### Surface energy and ionisation energy for films with (100) faces that contain phosphorus

For 9 films with (100) faces that contain phosphorus, the surface energy and ionisation energy below were calculated with PBEsol using VASP.

```
crystal,crystal structure,film,surface energy (J/m²),ionisation energy (eV)
Al4GaP5(100),Imm2,7.7 Å,0.97,5.69
InB2P3(100),Imm2,6.8 Å,0.92,5.32
Al6SbAs2P3(100),C2,6.0 Å,0.90,5.22
Al3Ga2As4P(100),I-4m2,6.0 Å,0.84,5.24
AlIn2P3(100),I-4m2,8.1 Å,0.76,5.35
Ga2InAs2P(100),I-4m2,6.1 Å,0.71,4.90
Ga3As2P(100),I-4m2,4.0 Å,0.60,5.24
Ga2InSb2P(100),I-4m2,8.5 Å,0.49,4.46
In2BAsP2(100),I-4m2,3.8 Å,0.45,4.34
```

The surface energy is highest for Al4GaP5(100) and lowest for In2BAsP2(100), at 0.97 J/m² and 0.45 J/m². Where the surface energy is higher, the ionisation energy is mostly higher as well. Against this, Al6SbAs2P3(100) has a higher surface energy than AlIn2P3(100) (0.90 J/m² against 0.76 J/m²) but a lower ionisation energy (5.22 eV against 5.35 eV). Mean surface energy: 0.87 J/m² for the 4 crystals that contain aluminium, 0.63 J/m² for the rest.